Listed below are 12 crystals that contain ruthenium together with their volume per atom and net spin moment per atom. Each value comes from a calculation with PBE in GPAW 26.7.0.

| crystal | structure | volume per atom (Å³) | net moment per atom (μB) |
|---|---|---|---|
| Co2Ru | CdI2 type | 12.1 | 1.005 |
| Sr2TiRuO6 | P4/mmm | 12.2 | 0.070 |
| SrRuO3 | I4/mcm | 12.4 | 0.377 |
| Sr2RuSnO6 | C2/m | 13.1 | 0.200 |
| Sr2RuSnO6 | I4/m | 13.1 | 0.200 |
| BaRuO3 | cubic perovskite | 13.2 | 0.376 |
| Sr2ZrRuO6 | P4/mmm | 13.5 | 0.200 |
| Al3Cu4PtRu4 | Cm | 13.6 | 0.064 |
| Ru6GePb | P-6m2 | 15.1 | 0.382 |
| Ru4GePb | P-6 | 16.3 | 0.097 |
| MnRuSn4 | I422 | 20.0 | 0.485 |
| Ag2Ru | antifluorite | 20.1 | 0.634 |

Of the crystals in the table, Co2Ru has the largest net spin moment per atom, at 1.005 μB, and Al3Cu4PtRu4 has the smallest, at 0.064 μB. The volume per atom does not follow the net spin moment per atom in any clear way across this set.